Crystals of space group I4/mmm and their minimum direct gaps

We report the minimum direct gaps of 7 crystals of space group I4/mmm. The values were obtained from r2SCAN+rVV10 calculations in VASP 6.6.1. The geometries come from an earlier relaxation with PBEsol. The column for mean atomic mass is derived from the formula, not from the calculations.

| crystal | mean atomic mass (u) | minimum direct gap (eV) |
|---|---|---|
| Na3Li2F5 | 17.78 | 7.35 |
| Rb3Ca2Cl7 | 48.73 | 5.78 |
| YGaIn2N4 | 55.54 | 1.00 |
| YSc2GaN4 | 38.07 | 0.88 |
| Mg2ZnN2 | 28.40 | 0.78 |
| BaCu2S2 | 65.71 | 0.64 |
| Ba2ZnN2 | 73.61 | 0.63 |

Across the table, the minimum direct gap spans from 0.63 eV for Ba2ZnN2 up to 7.35 eV for Na3Li2F5. The mean atomic mass mostly decreases as the minimum direct gap increases, so a larger minimum direct gap usually means a lower mean atomic mass.

The tendency does not hold for Rb3Ca2Cl7 and Mg2ZnN2. Although Rb3Ca2Cl7 has a larger minimum direct gap, 5.78 eV compared with 0.78 eV, its mean atomic mass of 48.73 u is higher than the 28.40 u of Mg2ZnN2. Averaged over the 4 crystals that contain nitrogen, the minimum direct gap is 0.82 eV, against 4.59 eV for the rest.